Computed mean nearest-neighbour distance, density of states near the Fermi level and density of selected crystals of four elements

Values of mean nearest-neighbour distance, density of states near the Fermi level and density were computed with r2SCAN+D3(BJ) in VASP for 18 crystals of four elements. They are listed below. The column of mean atomic mass is derived from the formula of each crystal rather than calculated.

| crystal | structure | mean nearest-neighbour distance (Å) | DOS within 0.2 eV of the Fermi level (states/eV per atom) | density (g/cm³) | mean atomic mass (u) |
|---|---|---|---|---|---|
| AlB3P2N2 | P3m1 | 1.84 | 0.2 | 2.9 | 18.67 |
| InB3PN3 | P3m1 | 1.77 | 0.3 | 3.5 | 27.53 |
| Cu2GeSnO6 | Pmm2 | 1.88 | 0.5 | 5.8 | 41.44 |
| GaBSbN | P-6m2 | 2.01 | 0.1 | 4.7 | 54.08 |
| VWMoS6 | Cm | 2.37 | 0.3 | 5.5 | 58.12 |
| NbMo2Se3S3 | P3m1 | 2.47 | 0.3 | 5.9 | 68.66 |
| ZrHfTaS6 | Cm | 2.49 | 0.3 | 5.6 | 71.45 |
| TaNbSeS3 | P3m1 | 2.49 | 0.8 | 6.2 | 74.83 |
| Ba2AuSbS4 | Pmmm | 2.75 | 0.3 | 5.3 | 90.20 |
| NbGaTe2Se2 | P-6m2 | 2.70 | 1.1 | 6.7 | 95.96 |
| HfTaSe2S2 | P2/m | 2.52 | 0.3 | 7.3 | 96.92 |
| TaWSe2S2 | P-6m2 | 2.50 | 0.4 | 8.1 | 97.81 |
| ReMoTe2S2 | P-6m2 | 2.55 | 0.3 | 7.7 | 100.25 |
| Pt2TeSeS2 | P3m1 | 2.51 | 0.6 | 8.9 | 110.14 |
| ZrHfTe2Se2 | P2/m | 2.74 | 0.1 | 6.7 | 113.81 |
| TaReTe2S2 | P3m1 | 2.53 | 0.8 | 8.6 | 114.41 |
| TaNbTe2Se2 | P3m1 | 2.66 | 0.9 | 7.7 | 114.50 |
| Pt3TeSe4S | Cm | 2.49 | 0.1 | 9.1 | 117.86 |

The mean nearest-neighbour distance is largest for Ba2AuSbS4 (2.75 Å) and smallest for InB3PN3 (1.77 Å). The mean nearest-neighbour distance and the mean atomic mass tend to increase together: crystals with a larger mean nearest-neighbour distance mostly have a higher mean atomic mass. One exception is Ba2AuSbS4. Its mean nearest-neighbour distance is larger than that of Pt3TeSe4S (2.75 Å against 2.49 Å), but its mean atomic mass, 90.20 u, is lower than that of Pt3TeSe4S, 117.86 u. NbMo2Se3S3 and Pt3TeSe4S have nearly the same mean nearest-neighbour distance (2.47 Å and 2.49 Å) but clearly different mean atomic masses (68.66 u and 117.86 u).